# Films with (111) faces: surface energy, work function and density of states near the Fermi level

The table lists 8 films with (111) faces with their surface energy, work function and density of states near the Fermi level. We calculate all values with PBEsol in CP2K 2026.2.

```
crystal,crystal structure,film,surface energy (J/m²),work function (eV),DOS within 0.2 eV of the Fermi level (states/eV per atom)
Ta(111),bcc,6.6 Å,3.112,3.95,1.139
Ru(111),fcc,15.2 Å,2.868,5.26,1.209
PdRu3(111),Cu3Au type,8.7 Å,2.510,5.29,1.502
Fe3Pt(111),Cu3Au type,4.2 Å,2.325,4.68,1.176
Co3Pt(111),Cu3Au type,8.3 Å,2.271,4.84,1.026
CoSi2(111),fluorite,6.1 Å,1.650,5.21,0.557
RuGe2(111),fluorite,13.5 Å,0.767,4.64,0.644
Rb2SbCl6(111),Fm-3m,11.7 Å,0.071,5.24,0.360
```

As a rule, a higher density of states near the Fermi level comes with a higher surface energy. The rule is a tendency, not a law. Ta(111) has a density of states near the Fermi level of 1.139 states/eV per atom and a surface energy of 3.112 J/m². PdRu3(111) has a higher density of states near the Fermi level, 1.502 states/eV per atom. Its surface energy, 2.510 J/m², is nonetheless lower. This pair goes against the trend. The surface energy ranges from 0.071 J/m² for Rb2SbCl6(111) to 3.112 J/m² for Ta(111).